For 14 crystals of space group P3m1, the effective electron mass, minimum direct gap and effective hole mass were calculated at the SCAN level using GPAW 26.7.0. The results are collected in the following table. These calculations start from structures relaxed with PBEsol. Note on the columns: the mean atomic mass is obtained from the formula, not from the calculations.

| crystal | electron mass (mₑ) | minimum direct gap (eV) | mean atomic mass (u) | hole mass (mₑ) |
|---|---|---|---|---|
| ZnCdHgTe3 | 0.035 | 0.347 | 127 | 0.081 |
| ZnCdHgSe3 | 0.043 | 0.343 | 103 | 0.110 |
| GaIn5P6 | 0.098 | 0.819 | 69 | 0.176 |
| Al2GaAs2P | 0.332 | 1.779 | 51 | 0.222 |
| Al2InAs2P | 0.341 | 1.372 | 58 | 0.230 |
| Al4Ga2As5P | 0.116 | 1.386 | 54 | 0.241 |
| Al2BAs2P | 0.152 | 0.903 | 41 | 0.271 |
| Zn4TeSeS2 | 0.161 | 0.687 | 67 | 0.298 |
| GaBP2 | 0.316 | 1.396 | 36 | 0.322 |
| MgZnSe2 | 0.158 | 2.184 | 62 | 0.399 |
| Mg4TeSeS2 | 0.254 | 1.926 | 46 | 0.497 |
| Al2GaBN4 | 0.325 | 3.986 | 24 | 0.651 |
| YAlN2 | 0.264 | 2.898 | 36 | 1.969 |
| LaScO3 | 1.003 | 4.249 | 46 | 2.018 |

Reading down the effective electron mass column, the largest value is that of LaScO3, 1.003 mₑ, and the smallest value is that of ZnCdHgTe3, 0.035 mₑ. In general, the larger the effective electron mass, the larger the minimum direct gap, although the trend is not strict. Compare Al2InAs2P and MgZnSe2: the effective electron mass is 0.341 mₑ for Al2InAs2P and 0.158 mₑ for MgZnSe2, so Al2InAs2P has the larger effective electron mass. Its minimum direct gap, however, is smaller: 1.372 eV against 2.184 eV.